The table below holds the density of states near the Fermi level and work function for 16 films with (100) faces. All values are computed with LDA in GPAW 26.7.0. The geometries were relaxed with r2SCAN in a separate step before I ran these calculations.

| crystal | crystal structure | film | DOS within 0.2 eV of the Fermi level (states/eV per atom) | work function (eV) |
|---|---|---|---|---|
| Ag5Au4(100) | I4/mmm | 8.6 Å | 0.301 | 4.8 |
| GaSb(100) | I-4m2 | 10.9 Å | 0.368 | 4.6 |
| LaCuAuGe2(100) | I-4m2 | 10.7 Å | 0.417 | 4.2 |
| TaSiAs(100) | P4/nmm | 10.4 Å | 0.461 | 4.7 |
| Hf2TiN3(100) | P2_1/m | 5.4 Å | 0.464 | 4.2 |
| ZrTiSi2Ge2(100) | C2 | 8.7 Å | 0.492 | 4.3 |
| HfSi(100) | Pnma | 13.6 Å | 0.508 | 3.1 |
| TiAu4(100) | I4/m | 12.9 Å | 0.550 | 5.4 |
| NiAs2(100) | Pnnm | 4.7 Å | 0.670 | 5.0 |
| VWSi4(100) | Cmmm | 11.2 Å | 0.671 | 4.4 |
| Sc5GeTe4(100) | I4/m | 9.1 Å | 0.685 | 3.6 |
| TiSi(100) | Cmmm | 9.0 Å | 0.817 | 4.1 |
| CoP(100) | Pnma | 5.0 Å | 0.852 | 5.4 |
| TiTaSi4(100) | Amm2 | 3.5 Å | 0.855 | 4.8 |
| Ti2Ag2SiGe(100) | Pmn2_1 | 7.6 Å | 0.956 | 4.5 |
| TiAl(100) | P4/nmm | 8.4 Å | 1.003 | 4.0 |

The density of states near the Fermi level ranges from 0.301 states/eV per atom for Ag5Au4(100) up to 1.003 states/eV per atom for TiAl(100). In this table I see no clear relation between the density of states near the Fermi level and the work function. The mean density of states near the Fermi level comes to 0.423 states/eV per atom over the 3 crystals that contain gold, and to 0.677 states/eV per atom over all others.